Table of band gap and ionisation energy for films with (010) faces

This table covers 10 films with (010) faces. Its columns hold the band gap and ionisation energy, which we obtain from PBEsol calculations in VASP.

| crystal | crystal structure | film | band gap (eV) | ionisation energy (eV) |
|---|---|---|---|---|
| ZrTiO4(010) | P2_1/m | 5.8 Å | 4.03 | 7.526 |
| PbCO3(010) | Pnma | 5.2 Å | 3.81 | 6.662 |
| MgCd3Ge4N8(010) | – | 14 Å, Mg at the surface | 1.10 | 5.511 |
| CaAl2O4(010) | P2_1/m | 7.5 Å | 4.02 | 5.473 |
| AlGaIn3P5(010) | Cm | 8.1 Å | 1.23 | 5.369 |
| MgZnO2(010) | – | 11 Å, Mg at the surface | 1.72 | 5.205 |
| AlIn5As6(010) | Cm | 12.7 Å | 0.74 | 4.949 |
| Ga3InSbAs3(010) | Cm | 6.3 Å | 0.16 | 4.927 |
| Al2BAs3(010) | – | 11 Å, As at the surface | 0.51 | 4.622 |
| AlGaInSb3(010) | Cm | 13.3 Å | 0.60 | 4.620 |

The ionisation energy ranges from 4.620 eV for AlGaInSb3(010) to 7.526 eV for ZrTiO4(010). Crystals with a higher ionisation energy mostly have a larger band gap as well.

MgCd3Ge4N8(010) and MgZnO2(010) break the tendency. The ionisation energy is higher for MgCd3Ge4N8(010) (5.511 eV, against 5.205 eV), while the band gap is smaller for MgCd3Ge4N8(010) (1.10 eV, against 1.72 eV). A similar ionisation energy does not guarantee a similar band gap: MgCd3Ge4N8(010) and CaAl2O4(010) give 5.511 eV and 5.473 eV, but 1.10 eV and 4.02 eV. Splitting the table, we find a mean ionisation energy of 6.216 eV among the 4 crystals that contain oxygen and 5.000 eV among the remaining ones.